The table collects PBEsol results from the unnamed code for the density, maximum zone-centre phonon frequency without LO shift and mean nearest-neighbour distance of 13 crystals that contain lutetium.

```
crystal              density (g/cm³)  max. phonon at Γ, no LO shift (cm⁻¹)  mean nearest-neighbour distance (Å)
LuTaO4 (C2/c)                   9.93                                   808                                1.955
KLuZnH6 (P3m1)                  5.33                                  1442                                1.896
Lu2TaN3O (Immm)                10.72                                   811                                2.030
LuMnRh2 (Heusler)              11.51                                   186                                2.733
LuMn2 (cubic Laves)            11.01                                   292                                2.619
LaLuAl2O6 (P-3m1)               6.27                                   866                                1.939
LaLuAl2O6 (I-42m)               7.46                                   758                                1.987
Lu2O3 (Ia-3)                    9.63                                   603                                2.188
LuSbO4 (I4_1/a)                 8.34                                   711                                1.971
LaLuO3 (Pnma)                   8.36                                   624                                2.226
LuTaO4 (P-4m2)                 10.55                                   660                                2.068
Lu2BiAs (P4/nmm)                9.20                                   222                                2.751
LuGaO3 (R-3c)                   9.08                                   706                                2.000
```

The maximum zone-centre phonon frequency without LO shift and the mean nearest-neighbour distance run in opposite directions, with a higher maximum zone-centre phonon frequency without LO shift generally going with a smaller mean nearest-neighbour distance. The tendency does not hold for Lu2TaN3O and LuSbO4. With a maximum zone-centre phonon frequency without LO shift of 811 cm⁻¹, Lu2TaN3O exceeds LuSbO4 (711 cm⁻¹) in this respect, but its mean nearest-neighbour distance of 2.030 Å is larger than that of LuSbO4, which is 1.971 Å. With 1442 cm⁻¹, KLuZnH6 tops the table in maximum zone-centre phonon frequency without LO shift, and LuMnRh2 comes last with 186 cm⁻¹.